The table below lists the ionisation energy, mean nearest-neighbour distance, minimum direct gap and surface energy of 13 films with (110) faces. All values were calculated with PBEsol in VASP.

| crystal | crystal structure | film | ionisation energy (eV) | mean nearest-neighbour distance (Å) | minimum direct gap (eV) | surface energy (J/m²) |
|---|---|---|---|---|---|---|
| Na3Cu2F5(110) | I4/mmm | 9.5 Å | 4.04 | 2.08 | 0.60 | 0.06 |
| CsBr(110) | CsCl type | 15.0 Å | 5.23 | 3.64 | 3.96 | 0.15 |
| LiI(110) | rock salt | 8.4 Å | 5.85 | 2.76 | 3.73 | 0.21 |
| InBi(110) | zinc blende | 9.5 Å | 4.15 | 2.90 | 0.20 | 0.32 |
| SnSe(110) | rock salt | 8.4 Å | 4.56 | 2.77 | 0.67 | 0.32 |
| PbSe(110) | rock salt | 8.6 Å | 4.67 | 2.85 | 1.07 | 0.36 |
| InAgS2(110) | I-42d | 6.2 Å | 5.84 | 2.43 | 1.51 | 0.42 |
| SnSiO4(110) | C222_1 | 10.2 Å | 8.38 | 1.70 | 2.71 | 0.46 |
| GaAs(110) | zinc blende | 4.0 Å | 5.22 | 2.40 | 1.70 | 0.56 |
| InAs(110) | zinc blende | 6.6 Å | 4.92 | 2.63 | 0.86 | 0.58 |
| Mg3ZnO4(110) | P4/mmm | 10.6 Å | 4.80 | 2.10 | 2.88 | 0.94 |
| ScAlGaN3(110) | I4mm | 4.3 Å | 4.16 | 2.03 | 1.28 | 1.08 |
| AlN(110) | zinc blende | 6.2 Å | 5.80 | 1.82 | 2.72 | 2.42 |

Of the crystals in the table, CsBr(110) has the largest minimum direct gap, 3.96 eV, and InBi(110) has the smallest, 0.20 eV. In most cases, a crystal whose ionisation energy is higher also has a minimum direct gap that is larger. The tendency does not hold for every pair. Compare InAgS2(110) and Mg3ZnO4(110): InAgS2(110) has the higher ionisation energy (5.84 eV against 4.80 eV), while its minimum direct gap is smaller (1.51 eV against 2.88 eV). The 3 crystals that contain indium have a mean minimum direct gap of 0.86 eV, while the others have a mean of 2.13 eV. For CsBr(110) the ionisation energy is 5.23 eV and for GaAs(110) it is 5.22 eV, almost the same value. The minimum direct gap, on the other hand, is 3.96 eV for CsBr(110) and 1.70 eV for GaAs(110).